The table below lists the mean nearest-neighbour distance and work function of 9 films with (10-10) faces that contain nitrogen, all calculated with r2SCAN in the unnamed code.

```
crystal	crystal structure	film	mean nearest-neighbour distance (Å)	work function (eV)
Ti3Mo3As2N4(10-10)	–	7 Å, As at the surface	2.17	4.893
VMoN2(10-10)	P-3m1	4.8 Å	2.02	4.529
WMoN2(10-10)	P-3m1	7.3 Å	2.09	4.495
Ta5Nb10C6N9(10-10)	–	7 Å, C at the surface	2.15	4.223
TaNb5N6(10-10)	P-62m	8.9 Å	2.16	4.130
Ti2CN(10-10)	R-3m	5.2 Å	1.94	4.043
TaNb2N3(10-10)	R32	4.4 Å	2.10	3.957
Nb2N3(10-10)	P-3m1	5.2 Å	1.78	3.848
Zr4S3N(10-10)	–	12 Å, N at the surface	2.48	2.868
```

Knowing the work function of a crystal here says little about its mean nearest-neighbour distance.